The following 8 films that contain arsenic were calculated with PBEsol in Quantum ESPRESSO 7.5, and the table gives their mean nearest-neighbour distance and band gap.

| crystal | crystal structure | film | mean nearest-neighbour distance (Å) | band gap (eV) |
|---|---|---|---|---|
| Ga3InAs2P2(010) | Cm | 8.0 Å | 2.386 | 1.06 |
| Al2SbAs(110) | – | 9 Å, As at the surface | 2.520 | 0.80 |
| Ga3AsP2(100) | I-4m2 | 5.8 Å | 2.363 | 0.18 |
| K5Sr2As3(100) | I4/mmm | 10.8 Å | 3.222 | 0.16 |
| TaAs(11-20) | WC type | 10.1 Å | 2.580 | 0.00 |
| LaNi2As2(100) | P4/nmm | 8.4 Å | 2.454 | 0.00 |
| B5Sb2AsP2(11-20) | R3m | 5.2 Å | 1.990 | 0.00 |
| BaCo2As2(101) | I4/mmm | 11.1 Å | 2.452 | 0.00 |

No clear relation between the band gap and the mean nearest-neighbour distance is apparent in this table. Of the crystals listed, K5Sr2As3(100) has the largest mean nearest-neighbour distance, at 3.222 Å, and B5Sb2AsP2(11-20) the smallest, at 1.990 Å.